Band gaps of crystals that contain phosphorus

Here we look at 10 crystals that contain phosphorus. The table shows their band gaps. We calculated these values with LDA, using SIESTA. The crystal structures were relaxed before these calculations. This was done with another method, PBEsol. The mean atomic mass is not a calculated result. It follows directly from the chemical formula.

```
crystal	structure	mean atomic mass (u)	band gap (eV)
Mn3Ni2AgP3	Amm2	53.7	0.00
LiTaAlP3	Ama2	51.3	0.00
Au6AsPO8	P23	88.5	0.00
ZrCuSiP	P4/nmm	53.5	0.00
AlIn2SbP2	I-4m2	73.4	0.39
Al5GaP6	Pm	32.5	1.43
Al2AsP	Pmm2	40.0	1.28
Al2GaBP4	Cm	32.3	0.66
ScCo3Rh3P4	Pm	59.5	0.00
CaLiP	P-62m	26.0	1.21
```

Now compare the band gap with the mean atomic mass. Crystals with a larger band gap mostly have a lower mean atomic mass. This is a tendency, not a strict rule. Not every crystal follows this trend. Compare AlIn2SbP2 with LiTaAlP3. AlIn2SbP2 has the larger band gap of the two, 0.39 eV against 0.00 eV. Yet its mean atomic mass is higher, 73.4 u against 51.3 u.